Table of mean nearest-neighbour distance, density and density of states near the Fermi level for crystals that contain lanthanum

Calculations with PBE in Quantum ESPRESSO 7.5 gave the mean nearest-neighbour distance, density and density of states near the Fermi level shown below for 12 crystals that contain lanthanum. No calculation is needed for the mean atomic mass, which follows from the formula.

| crystal | structure | mean nearest-neighbour distance (Å) | density (g/cm³) | DOS within 0.2 eV of the Fermi level (states/eV per atom) | mean atomic mass (u) |
|---|---|---|---|---|---|
| La2CdSn | Amm2 | 3.1735 | 6.537 | 1.330 | 127.2 |
| La2MgMoO6 | R-3 | 2.1084 | 6.413 | 0.468 | 49.4 |
| LaCu2Ge2 | I4/mmm | 2.6328 | 7.427 | 0.287 | 82.3 |
| LaPtGe | I4_1md | 2.7571 | 9.650 | 0.630 | 135.5 |
| LaYFe2O6 | P4/mmm | 2.0666 | 6.469 | 0.486 | 43.5 |
| La3Y | P6_3/mmc | 3.6895 | 5.739 | 1.838 | 126.4 |
| La3Ga | Cu3Au type | 3.5022 | 6.649 | 1.339 | 121.6 |
| La2AlPtPb2 | Imm2 | 2.9170 | 9.023 | 0.667 | 152.4 |
| LaZn | CsCl type | 3.2536 | 6.397 | 1.063 | 102.1 |
| LaPd5 | P6/mmm | 2.7777 | 9.838 | 0.878 | 111.8 |
| LaFeSe3 | cubic perovskite | 2.6226 | 6.307 | 0.969 | 86.3 |
| KLaNb2O6 | P4/mmm | 2.1830 | 5.723 | 0.291 | 46.0 |

Of all entries, La3Y has the largest mean nearest-neighbour distance (3.6895 Å). The smallest belongs to LaYFe2O6 (2.0666 Å). Sorting by mean nearest-neighbour distance shows a tendency: a larger mean nearest-neighbour distance is usually paired with a higher density of states near the Fermi level. LaCu2Ge2 departs from the tendency relative to LaYFe2O6: a larger mean nearest-neighbour distance (2.6328 Å against 2.0666 Å) with a lower density of states near the Fermi level (0.287 states/eV per atom against 0.486 states/eV per atom). LaCu2Ge2 and LaFeSe3 have nearly the same mean nearest-neighbour distance (2.6328 Å and 2.6226 Å) but clearly different densities of states near the Fermi level (0.287 states/eV per atom and 0.969 states/eV per atom).

As a rule, PBE volumes are slightly larger than measured, so the densities are slightly low.